## Computed minimum direct gap, electronic permittivity, maximum zone-centre phonon frequency without LO shift and lattice parameter a for crystals of the NiAs type

Listed here are the minimum direct gap, electronic permittivity, maximum zone-centre phonon frequency without LO shift and lattice parameter a of 6 crystals of the NiAs type. Each value was computed with PBEsol in VASP.

| crystal | minimum direct gap (eV) | electronic relative permittivity | max. phonon at Γ, no LO shift (cm⁻¹) | a (Å) |
|---|---|---|---|---|
| GaN | 1.71 | 8.8 | 595 | 2.9711 |
| MgS | 3.53 | 5.5 | 412 | 3.6266 |
| BaS | 2.27 | 5.0 | 231 | 4.3750 |
| MgSe | 2.37 | 6.7 | 370 | 3.8291 |
| BeSe | 2.39 | 11.9 | 516 | 3.4859 |
| MgTe | 1.95 | 9.0 | 306 | 4.1800 |

The order by maximum zone-centre phonon frequency without LO shift is the order by lattice parameter a turned around, with no exception. Of these crystals, BaS has the largest lattice parameter a, at 4.3750 Å. GaN has the smallest lattice parameter a, at 2.9711 Å. The series MgS 3.6266 Å, MgSe 3.8291 Å, MgTe 4.1800 Å changes one element down a group. The lattice parameter a increases with every step.